## Work function and mean nearest-neighbour distance computed for films with (0001) faces

The table below lists the work function and mean nearest-neighbour distance of 9 films with (0001) faces, calculated with PBEsol in GPAW 26.7.0.

| crystal | crystal structure | film | work function (eV) | mean nearest-neighbour distance (Å) |
|---|---|---|---|---|
| VSi2(0001) | – | 8 Å, V at the surface | 4.195 | 2.472 |
| TaSi2(0001) | – | 9 Å, Ta at the surface | 4.247 | 2.578 |
| Ge(0001) | hcp | 12.5 Å | 4.247 | 2.896 |
| MoSn2(0001) | P6_222 | 12.3 Å | 4.289 | 2.773 |
| Zr(0001) | hcp | 12.8 Å | 4.315 | 3.052 |
| WSi2(0001) | – | 9 Å, W at the surface | 4.331 | 2.485 |
| Cu(0001) | hcp | 12.5 Å | 4.979 | 2.521 |
| Ir3W(0001) | P6_3/mmc | 6.6 Å | 5.494 | 2.640 |
| Ge2Sn2F(0001) | – | 14 Å, H-capped, F at the surface | 7.227 | 2.285 |

The work function ranges from 4.195 eV for VSi2(0001) to 7.227 eV for Ge2Sn2F(0001). Within this set, the work function does not follow the mean nearest-neighbour distance in any clear way.